### Crystals that contain sodium: volume per atom and band gap

The values in the following table, the volume per atom and band gap of 9 crystals that contain sodium, were obtained from PBE calculations in VASP 6.6.1. The mean atomic mass needs no calculation of the crystal, since it follows from the formula alone.

```
crystal      structure  mean atomic mass (u)  volume per atom (Å³)  band gap (eV)
Na2Si2O5        P4/mmm                    20                 9.952            1.1
Na2VF6           P-3m1                    23                12.829            0.0
NaLiS2        P6_3/mmc                    24                19.599            1.3
Na2SeO           P-6m2                    35                19.784            0.3
Na3Li4AgSe4      P-43m                    43                22.143            1.8
NaLiSn4As4        P2/m                    80                25.632            0.0
NaBiSe2         P4/mmm                    97                26.498            0.0
NaGe          I4_1/acd                    48                33.148            0.6
RbNaHI            P4mm                    59                35.147            3.3
```

Crystals with a larger volume per atom tend to have a higher mean atomic mass as well. NaGe and NaLiSn4As4 provide a counterexample. The volume per atom of NaGe is larger (33.148 Å³ against 25.632 Å³), but the mean atomic mass of NaGe is lower (48 u against 80 u). The band gaps here come from PBE, which usually places them below the measured ones.